Each row gives the calculated outward shift of the neighbours and maximum shift of a host atom of one of 11 point defects in crystals that contain gallium (CHGNet 0.3.0, the chgnet package).

```
crystal,crystal structure,defect,mean outward shift of neighbours (Å),max. shift of a host atom (Å)
Al4GaAsP4,R3m,"Ga-on-As antisite, cell of 70 atoms",0.111,0.2
Ga6AsP5,P3m1,"P vacancy (site 2 of 5), cell of 35 atoms",0.091,0.1
GaIn2N3,P3m1,"N vacancy (site 1 of 6), cell of 35 atoms",0.050,0.1
ScGaCu2O4,P-3m1,"Cu-on-Sc antisite, cell of 32 atoms",-0.005,0.1
AlGa3O6,Cm,"O vacancy (site 1 of 6), cell of 29 atoms",-0.080,0.2
Al7GaP8,R3m,"P vacancy (site 8 of 8), cell of 47 atoms",-0.095,0.2
Ga4SbAs3,R3m,"As-on-Sb antisite, cell of 32 atoms",-0.113,0.2
GaIn4As5,R3m,"As vacancy (site 2 of 5), cell of 29 atoms",-0.143,0.3
Al3Ga2Sb3P2,R3m,"Ga vacancy (site 1 of 2), cell of 39 atoms",-0.176,0.3
GaAlAs2,P3m1,"Al vacancy (site 3 of 3), cell of 35 atoms",-0.379,0.6
Ga2CdSe4,I-4,"Ga vacancy (site 1 of 2), cell of 34 atoms",-0.548,0.8
```

Where the maximum shift of a host atom is larger, the outward shift of the neighbours tends to be smaller. The trend fails for the Ga-on-As antisite in Al4GaAsP4 against the Cu-on-Sc antisite in ScGaCu2O4. With the larger maximum shift of a host atom (0.2 Å against 0.1 Å), the Ga-on-As antisite in Al4GaAsP4 has the larger outward shift of the neighbours (0.111 Å against -0.005 Å). The outward shift of the neighbours ranges from -0.548 Å for the Ga vacancy in Ga2CdSe4 to 0.111 Å for the Ga-on-As antisite in Al4GaAsP4.